# Calculated mean nearest-neighbour distance, effective electron mass, formation energy and minimum direct gap of crystals that contain oxygen

The table lists the mean nearest-neighbour distance, effective electron mass, formation energy and minimum direct gap of 12 crystals that contain oxygen, all calculated with PBEsol in VASP 6.6.1.

| crystal | structure | mean nearest-neighbour distance (Å) | electron mass (mₑ) | formation energy (eV/atom) | minimum direct gap (eV) |
|---|---|---|---|---|---|
| KCuO | I4/mmm | 2.1084 | 0.54 | -1.0012 | 1.342 |
| Zn3Pb5O8 | Imm2 | 2.1004 | 0.51 | -1.1218 | 1.639 |
| Na3SbO4 | I-43m | 2.1156 | 0.37 | -1.5177 | 2.361 |
| MgZnCd2O4 | Pm | 2.0228 | 0.14 | -1.5472 | 0.489 |
| Sr2MgPb2O7 | P-42_1m | 2.0811 | 0.37 | -1.8291 | 1.328 |
| NbNO | P2_1/c | 2.0037 | 0.96 | -1.9246 | 1.696 |
| Li2MgPbAsPO8 | P3 | 1.7812 | 0.71 | -2.1136 | 4.435 |
| Ba2In2O5 | Ima2 | 2.2098 | 0.25 | -2.1311 | 0.962 |
| LiTaGeO5 | C2/c | 1.8292 | 1.04 | -2.3981 | 3.805 |
| HfSiGe2O8 | Cmm2 | 1.8529 | 0.34 | -2.4073 | 2.276 |
| KSrCO3F | P-6m2 | 1.8288 | 0.61 | -2.4879 | 4.161 |
| Sr2LaNbO6 | I4/m | 2.1459 | 0.85 | -3.0987 | 3.287 |

The largest effective electron mass in the table belongs to LiTaGeO5 (1.04 mₑ), the smallest to MgZnCd2O4 (0.14 mₑ). Where the effective electron mass is larger, the minimum direct gap is usually larger too. Compare KCuO and HfSiGe2O8. Although the effective electron mass of KCuO is larger (0.54 mₑ against 0.34 mₑ), its minimum direct gap (1.342 eV) is smaller than the 2.276 eV of HfSiGe2O8. Another exception is NbNO compared with KSrCO3F. Although the effective electron mass of NbNO is larger (0.96 mₑ versus 0.61 mₑ), its minimum direct gap (1.696 eV) is smaller than that of KSrCO3F (4.161 eV). Some of these crystals exist only on paper, and calculations like these do not tell whether all of them can be made.